### Volume per atom and minimum optical phonon frequency of crystals with the Heusler structure: calculated values

This table contains 17 crystals with the Heusler structure. Their volume per atom and minimum optical phonon frequency were computed in VASP 6.6.1 with PBEsol.

| crystal | volume per atom (Å³) | min. optical phonon at Γ (cm⁻¹) |
|---|---|---|
| LiLuCu2 | 16.1 | 91 |
| NaLi2Bi | 20.7 | 128 |
| Li2CdPd | 14.6 | 96 |
| BeAgPt2 | 13.9 | 117 |
| TaCo2Sn | 14.0 | 116 |
| Cs2BrCl | 36.2 | 59 |
| TaMn2Al | 13.0 | 223 |
| Co2RuSi | 11.5 | 164 |
| Hf2ZnPd | 17.6 | 79 |
| PtRu2W | 14.5 | 113 |
| KNa2Sb | 28.4 | 91 |
| LiCdPd2 | 15.1 | 130 |
| TaGaNi2 | 12.9 | 140 |
| RbKAu2 | 30.9 | 31 |
| NbAlCu2 | 13.8 | 144 |
| MgSc2Tl | 22.0 | 128 |
| MgIr2Si | 13.3 | 156 |

Where the volume per atom is larger, the minimum optical phonon frequency is mostly lower. One exception is given by MgSc2Tl, whose volume per atom (22.0 Å³) is larger than that of Li2CdPd (14.6 Å³) while its minimum optical phonon frequency (128 cm⁻¹) is higher than that of Li2CdPd (96 cm⁻¹). The volume per atom of TaMn2Al, 13.0 Å³, is close to that of TaGaNi2, 12.9 Å³. The minimum optical phonon frequency, however, is 223 cm⁻¹ for TaMn2Al and 140 cm⁻¹ for TaGaNi2.